Films that contain oxygen: work function and density of states near the Fermi level

This page collects calculated work function and density of states near the Fermi level for 15 films that contain oxygen. The calculations used LDA in VASP. All calculations start from structures relaxed with r2SCAN.

```
crystal,crystal structure,film,work function (eV),DOS within 0.2 eV of the Fermi level (states/eV per atom)
Ba2PdO3(001),Immm,19.8 Å,2.6,0.17
Ba2CuO3(100),Immm,9.4 Å,2.9,0.27
LiTiO2(001),I4_1/amd,6.3 Å,2.8,0.29
Sr2CrO4(001),I4/mmm,12.6 Å,2.7,0.41
Ba2MoO4(001),I4/mmm,13.5 Å,1.2,0.45
RuO2(001),rutile,7.7 Å,4.8,0.51
Zr3O2(10-11),R-3c,13.8 Å,3.2,0.51
TiNbO4(100),Cmmm,13.2 Å,5.2,0.51
Ba2IrO4(001),I4/mmm,19.8 Å,2.4,0.55
IrO2(101),rutile,10.3 Å,5.6,0.57
VO2(101),P4_2/mnm,11.9 Å,5.3,0.58
SrCu2O3(100),Cmmm,9.8 Å,4.6,0.64
CuO(101),P4_2/mmc,7.6 Å,5.8,0.71
AuO(001),C2/c,10.2 Å,6.2,0.74
Pt3O4(111),Pm-3n,4.8 Å,5.8,1.30
```

On the whole, the density of states near the Fermi level is higher in crystals whose work function is larger. Ba2CuO3(100) and Ba2IrO4(001) go against this tendency. Ba2CuO3(100) has the larger work function (2.9 eV against 2.4 eV), but its density of states near the Fermi level is lower (0.27 states/eV per atom against 0.55 states/eV per atom). The tendency also fails for Ba2PdO3(001) and Ba2MoO4(001). Ba2PdO3(001) has a larger work function than Ba2MoO4(001) (2.6 eV vs. 1.2 eV). Its density of states near the Fermi level, however, is lower than that of Ba2MoO4(001) (0.17 states/eV per atom vs. 0.45 states/eV per atom). Averaged over the 4 crystals that contain barium, the work function is 2.3 eV. For the rest it is 4.7 eV. The largest work function in the table belongs to AuO(001), at 6.2 eV. The smallest belongs to Ba2MoO4(001), at 1.2 eV.